Calculated Fermi velocity and density of states near the Fermi level of crystals that contain zinc

Consider the 9 crystals that contain zinc in the table below, whose Fermi velocity and density of states near the Fermi level have been obtained from PW91 calculations run in FLEUR MaX-R8.1. We start from structures that had already been relaxed with PBE. Unlike the other columns, the mean atomic mass needs no calculation of this kind, since it follows from the formula.

```
crystal   structure  mean Fermi velocity (×10⁵ m/s)  mean atomic mass (u)  DOS within 0.2 eV of the Fermi level (states/eV per atom)
Zn2AgAu     Heusler                            14.1                   109                                                        0.2
Zn2CuAu     Heusler                            13.6                    98                                                        0.2
Zn2AuPd     Heusler                            11.3                   109                                                        0.3
ZnAu      NiAs type                            10.8                   131                                                        0.3
Zn2PbBi          Pm                             9.4                   137                                                        0.4
MnZnPd2        Pmmm                             6.3                    83                                                        0.3
ScZnAlPd      F-43m                             5.4                    61                                                        0.4
Y2ZnPt       P4/mmm                             4.6                   110                                                        0.6
LaZn      CsCl type                             4.0                   102                                                        1.1
```

Of all the crystals in the table, Zn2AgAu has the highest Fermi velocity, 14.1 ×10⁵ m/s, and LaZn the lowest, 4.0 ×10⁵ m/s. As a rule, though not without exceptions, a higher density of states near the Fermi level goes together with a lower Fermi velocity in this table. One exception is Zn2PbBi compared with MnZnPd2. Its density of states near the Fermi level of 0.4 states/eV per atom exceeds the 0.3 states/eV per atom of MnZnPd2, while its Fermi velocity of 9.4 ×10⁵ m/s is higher than the 6.3 ×10⁵ m/s of MnZnPd2.